**Surface energy, ionisation energy and electron affinity of films that contain silver**

Table below has 14 films that contain silver. Columns: surface energy, ionisation energy and electron affinity. All values calculated with r2SCAN in VASP 6.6.1.

| crystal | crystal structure | film | surface energy (J/m²) | ionisation energy (eV) | electron affinity (eV) |
|---|---|---|---|---|---|
| ThAgPO(100) | P4/nmm | 9.9 Å | 1.5 | 3.2 | 3.1 |
| Cs3K2AgSb2(11-20) | R-3m | 9.3 Å | 0.3 | 2.6 | 2.1 |
| Cs2YAgF6(110) | Fm-3m | 13.3 Å | 0.3 | 5.9 | 2.9 |
| AlAgO2(010) | Pna2_1 | 10.3 Å | 1.6 | 6.0 | 4.9 |
| AgHF2(11-20) | R-3m | 9.2 Å | 0.3 | 6.0 | 3.8 |
| BaAgAs(11-20) | P6_3/mmc | 4.5 Å | 0.7 | 3.4 | 2.4 |
| Cd2Ag3BiO6(010) | C2/m | 10.1 Å | 0.6 | 5.2 | 5.0 |
| TlAgTe(010) | Pnma | 9.7 Å | 0.3 | 4.7 | 3.4 |
| GaInAg2Se4(100) | I-4 | 12.0 Å | 0.6 | 5.9 | 5.1 |
| ZnInAgTe3(010) | Cm | 6.7 Å | 0.3 | 5.3 | 4.0 |
| Ag2HgGeSe4(100) | I-42m | 11.8 Å | 0.4 | 6.1 | 5.1 |
| Ag2O3(110) | Fdd2 | 16.2 Å | 1.6 | 6.4 | 6.2 |
| Ag2S3(010) | Fdd2 | 12.3 Å | 0.2 | 5.5 | 3.8 |
| AgReO4(001) | I4_1/a | 5.8 Å | 0.3 | 7.3 | 5.1 |

AgReO4(001) has the highest ionisation energy in the table, 7.3 eV. Cs3K2AgSb2(11-20) has the lowest, 2.6 eV. Crystals with a higher ionisation energy mostly have a larger electron affinity too. Not without exceptions. Cs2YAgF6(110) and Cd2Ag3BiO6(010) go against this. Ionisation energy: 5.9 eV for Cs2YAgF6(110), 5.2 eV for Cd2Ag3BiO6(010). Electron affinity: 2.9 eV for Cs2YAgF6(110), 5.0 eV for Cd2Ag3BiO6(010). So Cs2YAgF6(110) has the higher ionisation energy but the smaller electron affinity. Similar ionisation energy, different electron affinity: Cs2YAgF6(110) (5.9 eV, 2.9 eV) and AlAgO2(010) (6.0 eV, 4.9 eV).